### Calculated mean nearest-neighbour distance, shear modulus and bulk modulus of crystals that contain aluminium

Here we compare 10 crystals that contain aluminium by their mean nearest-neighbour distance, shear modulus and bulk modulus. The values are not measured but calculated, with r2SCAN+D4 in the unnamed code. Note the difference in kind: the mean atomic mass comes from the formula, not from the calculations.

| crystal | structure | mean nearest-neighbour distance (Å) | shear modulus (GPa) | mean atomic mass (u) | bulk modulus (GPa) |
|---|---|---|---|---|---|
| GaAlSb2 | R3m | 2.65 | 33.8 | 85.1 | 56.30 |
| GaAlSb2 | Pmn2_1 | 2.65 | 33.9 | 85.1 | 56.41 |
| AlGaTeSe | P3m1 | 2.52 | 16.7 | 75.8 | 26.92 |
| Al4AsP3 | Amm2 | 2.37 | 50.0 | 34.5 | 88.52 |
| AlGaS3 | R3c | 2.37 | 47.9 | 38.6 | 104.85 |
| GaAlP2 | Pmn2_1 | 2.36 | 54.7 | 39.7 | 91.37 |
| Al3BAs4 | P-43m | 2.26 | 55.3 | 48.9 | 87.09 |
| Al3BP4 | P-43m | 2.17 | 65.1 | 27.0 | 104.61 |
| Zn2AlGa2InO8 | C2/m | 1.96 | 86.0 | 38.6 | 188.44 |
| Al3BN4 | P-43m | 1.74 | 159.0 | 18.5 | 235.45 |

By and large, the mean nearest-neighbour distance falls as the shear modulus rises in this table, so that a higher shear modulus usually means a smaller mean nearest-neighbour distance. Compare GaAlSb2 (Pmn2_1) with AlGaTeSe. The shear modulus of GaAlSb2 (Pmn2_1) is 33.9 GPa, that of AlGaTeSe 16.7 GPa, and yet the mean nearest-neighbour distance of GaAlSb2 (Pmn2_1) (2.65 Å) is larger than that of AlGaTeSe (2.52 Å). Of all the crystals listed, Al3BN4 has the highest shear modulus (159.0 GPa) and AlGaTeSe the lowest (16.7 GPa). Dividing the table into the 3 crystals that contain boron and those that do not gives mean shear modulus values of 93.1 GPa and 46.1 GPa respectively.